The table lists the band gaps of 8 crystals of space group Amm2, calculated with r2SCAN+rVV10 in the unnamed code. All crystal structures had first been relaxed with PBEsol, and the calculations start from these. Unlike the other columns, the mean atomic mass comes from the formula alone and was not calculated. Whether every crystal here can be made is not something these calculations answer, and some exist only on paper.

| crystal | band gap (eV) | mean atomic mass (u) |
|---|---|---|
| MgTiGeO5 | 3.21 | 28.10 |
| Zr2TiSn3O9 | 2.19 | 48.70 |
| BaSrZn2S2O2 | 2.71 | 56.48 |
| MnFe3CoNi3 | 0.00 | 57.19 |
| Zr2TiPb3O9 | 3.05 | 66.39 |
| PdRuSi | 0.00 | 78.52 |
| PdIrSi | 0.00 | 108.91 |
| Ni5AgAu7Sb3 | 0.00 | 134.09 |

As a tendency, a higher mean atomic mass goes with a smaller band gap. A few crystals may depart from it. An exception can be seen in Zr2TiPb3O9 and Zr2TiSn3O9. With a mean atomic mass of 66.39 u against 48.70 u, Zr2TiPb3O9 has the higher mean atomic mass, and still its band gap is larger: 3.05 eV against 2.19 eV for Zr2TiSn3O9. The 4 crystals that contain oxygen have a mean band gap of 2.79 eV. For the others, the mean is 0.00 eV. Compare BaSrZn2S2O2 and MnFe3CoNi3. With a mean atomic mass of 56.48 u and 57.19 u, they are almost alike in this respect, yet the band gap is 2.71 eV for BaSrZn2S2O2 and 0.00 eV for MnFe3CoNi3.